# Sheets that contain gallium: mean nearest-neighbour distance and minimum direct gap

Listed here are 14 sheets that contain gallium with their mean nearest-neighbour distance and minimum direct gap, all calculated with r2SCAN using the unnamed plane-wave code.

| crystal | mean nearest-neighbour distance (Å) | minimum direct gap (eV) |
|---|---|---|
| Ga2Sb4Te9 | 2.86 | 0.6 |
| GaInTe3 | 2.71 | 0.6 |
| GaInTe2 | 2.65 | 1.8 |
| GaGe2SbS5 | 2.59 | 0.9 |
| Ga3In3Te3Se2S | 2.59 | 0.7 |
| Ga2TeSe | 2.50 | 1.7 |
| Nb2GaInSe4S4 | 2.43 | 0.4 |
| Ga6TeSe3S2 | 2.43 | 2.5 |
| Ga6Se5S | 2.42 | 2.6 |
| ZnGa2Se4 | 2.41 | 1.1 |
| GaCl3 | 2.37 | 4.6 |
| GaTeCl | 2.33 | 2.9 |
| ZnGa2S4 | 2.28 | 1.8 |
| GaN | 1.84 | 2.9 |

- The minimum direct gap ranges from 0.4 eV for Nb2GaInSe4S4 to 4.6 eV for GaCl3.
- On the whole, a larger mean nearest-neighbour distance goes with a smaller minimum direct gap.
- GaInTe2 is an exception: its mean nearest-neighbour distance is larger than that of Nb2GaInSe4S4 (2.65 Å against 2.43 Å), yet its minimum direct gap is larger (1.8 eV against 0.4 eV).
- Ga6TeSe3S2 and ZnGa2Se4 likewise break the trend. The mean nearest-neighbour distance of Ga6TeSe3S2 is larger, at 2.43 Å compared with 2.41 Å, whereas its minimum direct gap is larger: 2.5 eV against 1.1 eV for ZnGa2Se4.
- For the 4 crystals that contain indium, the minimum direct gap averages 0.9 eV. The remaining entries average 2.2 eV.